# Calculated density and volume per atom of crystals that contain sulfur

Listed below are 13 crystals that contain sulfur with their density and volume per atom. These are calculated values, obtained with LDA in Quantum ESPRESSO.

| crystal | density (g/cm³) | volume per atom (Å³) |
|---|---|---|
| TaS (WC type) | 12.0 | 14.736 |
| W2Se3S (P3m1) | 9.3 | 18.883 |
| WSeS (P6_3mc) | 8.9 | 18.255 |
| SnPb2S3 (P-3m1) | 7.2 | 24.258 |
| TaSF2 (P4/mmm) | 5.6 | 18.622 |
| MoS2 (R3m) | 5.3 | 16.840 |
| Cd8SeS7 (P3m1) | 5.1 | 24.360 |
| GeSeS (P3m1) | 5.1 | 20.017 |
| CdZnS2 (P-4m2) | 4.8 | 21.096 |
| NbS2 (P6_3/mmc) | 4.7 | 18.349 |
| ZnS (P6_3mc) | 4.4 | 18.585 |
| LiFeS2 (P-3m1) | 4.0 | 13.274 |
| SiGeSe2S2 (C2) | 3.9 | 23.104 |

The volume per atom ranges from 13.274 Å³ for LiFeS2 to 24.360 Å³ for Cd8SeS7. In this table, the volume per atom and the density do not appear to be related in any clear way.

To obtain the density, one divides the mean atomic mass (in u) by the volume per atom (in Å³) and multiplies the result by 1.6605, which gives g/cm³. Although the volume per atom of WSeS and that of ZnS are almost equal, at 18.255 Å³ and 18.585 Å³, their density differs clearly: 8.9 g/cm³ against 4.4 g/cm³.